### Calculated mean nearest-neighbour distance and density of crystals that contain palladium

This table collects mean nearest-neighbour distance and density for 9 crystals that contain palladium, all obtained from PBE calculations in VASP 6.6.1.

| crystal | mean nearest-neighbour distance (Å) | density (g/cm³) |
|---|---|---|
| MnNi6Pd (P4/mmm) | 2.53 | 9.06 |
| Ni5Pd3Si8 (Pm) | 2.33 | 6.51 |
| InPd4Ge (P-6m2) | 2.65 | 10.45 |
| Ga2Pd5Pt (I4/mmm) | 2.77 | 11.90 |
| Mg4ZnPd (C2/m) | 2.77 | 3.98 |
| KInPd (half-Heusler) | 3.05 | 4.95 |
| Pd4Si3Ge (Pm) | 2.47 | 7.83 |
| PdPtSi (I-4m2) | 2.48 | 11.62 |
| PdO2 (I4_1/amd) | 1.99 | 5.94 |

Of all entries, KInPd has the largest mean nearest-neighbour distance (3.05 Å). The smallest belongs to PdO2 (1.99 Å). Sorting by density gives no clear ordering of the mean nearest-neighbour distance.